### A look at band gap, work function and surface energy across films that contain yttrium

We calculated band gap, work function and surface energy for 12 films that contain yttrium with PBEsol, using Quantum ESPRESSO 7.5, and put the results in the table below.

```json
[
  {"crystal": "Y2AlSi2(100)", "crystal structure": "Immm", "film": "6.1 Å", "band gap (eV)": 0.0, "work function (eV)": 3.656, "surface energy (J/m²)": 1.584},
  {"crystal": "YCu2Ge2(100)", "crystal structure": "I4/mmm", "film": "8.0 Å", "band gap (eV)": 0.0, "work function (eV)": 4.252, "surface energy (J/m²)": 1.606},
  {"crystal": "YScInN3(100)", "crystal structure": "C2/m", "film": "4.9 Å", "band gap (eV)": 0.0, "work function (eV)": 3.143, "surface energy (J/m²)": 2.688},
  {"crystal": "YNi2B2C(100)", "crystal structure": "I4/mmm", "film": "5.3 Å", "band gap (eV)": 0.0, "work function (eV)": 4.154, "surface energy (J/m²)": 2.450},
  {"crystal": "Y2AlNi2(100)", "crystal structure": "Immm", "film": "4.1 Å", "band gap (eV)": 0.0, "work function (eV)": 3.452, "surface energy (J/m²)": 1.470},
  {"crystal": "Y3Ru(100)", "crystal structure": "Pnma", "film": "3.6 Å", "band gap (eV)": 0.0, "work function (eV)": 2.847, "surface energy (J/m²)": 1.175},
  {"crystal": "YNi(001)", "crystal structure": "Pnma", "film": "5.4 Å", "band gap (eV)": 0.0, "work function (eV)": 3.042, "surface energy (J/m²)": 1.364},
  {"crystal": "YAgSi(10-10)", "crystal structure": "P-62m", "film": "12.0 Å", "band gap (eV)": 0.0, "work function (eV)": 2.970, "surface energy (J/m²)": 1.668},
  {"crystal": "YAl3Ni(010)", "crystal structure": "Pnma", "film": "6.0 Å", "band gap (eV)": 0.0, "work function (eV)": 4.067, "surface energy (J/m²)": 1.659},
  {"crystal": "YAuPb(110)", "crystal structure": "half-Heusler", "film": "11.9 Å", "band gap (eV)": 0.0, "work function (eV)": 3.967, "surface energy (J/m²)": 1.203},
  {"crystal": "NaYBi(100)", "crystal structure": "I4/mmm", "film": "7.2 Å", "band gap (eV)": 0.0, "work function (eV)": 3.348, "surface energy (J/m²)": 0.666},
  {"crystal": "YAl2Si2(11-20)", "crystal structure": "P-3m1", "film": "6.3 Å", "band gap (eV)": 0.0, "work function (eV)": 4.092, "surface energy (J/m²)": 1.200}
]
```

There's no obvious trend connecting work function with surface energy in these data.